For 8 crystals of three elements, the density and volume per atom were calculated with PBE+D3(BJ) in VASP, and the results are collected in the table. The mean atomic mass in the table is not a result of the calculations but follows directly from the chemical formula.

```
crystal	structure	density (g/cm³)	volume per atom (Å³)	mean atomic mass (u)
LiPb4O8	P-4	8.645	14.24	74
BPO4	I-4	2.775	10.55	18
SnAs2Se2	P-3m1	4.972	28.49	85
Ga8TeS7	Pm	4.159	22.70	57
CaLiF3	cubic perovskite	3.367	10.26	21
Li3HS	Pm-3m	1.790	10.00	11
SnPb3O4	Pmm2	8.547	19.53	101
CaSi2Se4	P4/mmm	4.412	22.16	59
```

As a rule, the crystals with the higher density are also those whose mean atomic mass is higher. LiPb4O8 and SnAs2Se2 go against this tendency. The density of LiPb4O8 is higher (8.645 g/cm³ against 4.972 g/cm³), while its mean atomic mass is lower: 74 u against 85 u. Despite heavier atoms, SnAs2Se2 has the lower density, since they take up more space (28.49 Å³ per atom against 14.24 Å³ for LiPb4O8). With density defined as mean atomic mass over volume per atom, the volume difference settles the comparison. The highest density in the table belongs to LiPb4O8 (8.645 g/cm³), the lowest to Li3HS (1.790 g/cm³).